Point defects in crystals that contain tellurium and their calculated defect formation energy, maximum shift of a host atom and maximum gap near the Fermi level

This table covers 8 point defects in crystals that contain tellurium. For each crystal it gives the defect formation energy, maximum shift of a host atom and maximum gap near the Fermi level. The values come from calculations with PBEsol, run in the unnamed plane-wave code.

```json
[
  {"crystal": "LaBiTeO2", "crystal structure": "I4mm", "defect": "Bi-on-La antisite, cell of 25 atoms", "defect formation energy (eV)": 5.157, "max. shift of a host atom (Å)": 0.0, "max. gap near the Fermi level (eV)": 0.9},
  {"crystal": "RbTlTe", "crystal structure": "Pnma", "defect": "Tl-on-Rb antisite, cell of 24 atoms", "defect formation energy (eV)": 1.417, "max. shift of a host atom (Å)": 0.1, "max. gap near the Fermi level (eV)": 1.1},
  {"crystal": "Cd3TeSe2", "crystal structure": "Cmc2_1", "defect": "Se-on-Cd antisite (next to 3 Se and 1 Te), cell of 36 atoms", "defect formation energy (eV)": 2.391, "max. shift of a host atom (Å)": 0.2, "max. gap near the Fermi level (eV)": 0.5},
  {"crystal": "GaInTe2", "crystal structure": "–", "defect": "Te vacancy (next to 3 Ga), sheet, cell of 35 atoms", "defect formation energy (eV)": 2.730, "max. shift of a host atom (Å)": 0.4, "max. gap near the Fermi level (eV)": 0.5},
  {"crystal": "LiInTe2", "crystal structure": "I-42d", "defect": "H interstitial, cell of 33 atoms", "defect formation energy (eV)": 1.653, "max. shift of a host atom (Å)": 0.4, "max. gap near the Fermi level (eV)": 1.2},
  {"crystal": "MgPbTeSe", "crystal structure": "R3m", "defect": "Mg interstitial, cell of 29 atoms", "defect formation energy (eV)": 1.363, "max. shift of a host atom (Å)": 0.5, "max. gap near the Fermi level (eV)": 0.4},
  {"crystal": "Cd5TeSe2S2", "crystal structure": "I-4m2", "defect": "Se vacancy, cell of 29 atoms", "defect formation energy (eV)": 2.658, "max. shift of a host atom (Å)": 0.8, "max. gap near the Fermi level (eV)": 0.8},
  {"crystal": "Zn5CdTe6", "crystal structure": "Cm", "defect": "Te vacancy (site 3 of 6), cell of 23 atoms", "defect formation energy (eV)": 3.133, "max. shift of a host atom (Å)": 1.3, "max. gap near the Fermi level (eV)": 1.1}
]
```

Knowing the maximum gap near the Fermi level of a crystal here says little about its defect formation energy. Of the crystals in the table, 3 contain selenium. For these, the maximum gap near the Fermi level averages 0.6 eV. For the rest, it averages 1.0 eV. Among these crystals, the maximum gap near the Fermi level is largest for the H interstitial in LiInTe2 (1.2 eV). It is smallest for the Mg interstitial in MgPbTeSe (0.4 eV). These defects are uncharged. Their energies refer to atoms exchanged with the pure elements.